Table of volume per atom and density of states near the Fermi level: crystals that contain niobium

Logged here are 6 crystals that contain niobium with their volume per atom and density of states near the Fermi level, computed at the PBE+U level using the unnamed code. Mean atomic masses are worked out from the formulae alone and are not part of the computed results.

```
crystal	mean atomic mass (u)	volume per atom (Å³)	DOS within 0.2 eV of the Fermi level (states/eV per atom)
Ba2HfNbO6 (P4/mmm)	64	14.448	0.252
NbRuO4 (Cmmm)	43	11.458	0.572
NbWO4 (Cmmm)	57	11.624	0.498
TaNbO4 (Cmmm)	56	12.002	0.506
NbMoO4 (Cmmm)	42	11.608	0.564
Sr2ZrNbO6 (P4/mmm)	46	13.967	0.230
```

Taken across the table, the crystals with the higher density of states near the Fermi level mostly show the smaller volume per atom. It does not hold for Ba2HfNbO6 against Sr2ZrNbO6: density of states near the Fermi level 0.252 states/eV per atom against 0.230 states/eV per atom, but volume per atom 14.448 Å³ against 13.967 Å³, so the volume per atom of Ba2HfNbO6 is larger. The largest volume per atom in the table belongs to Ba2HfNbO6 (14.448 Å³), and the smallest to NbRuO4 (11.458 Å³).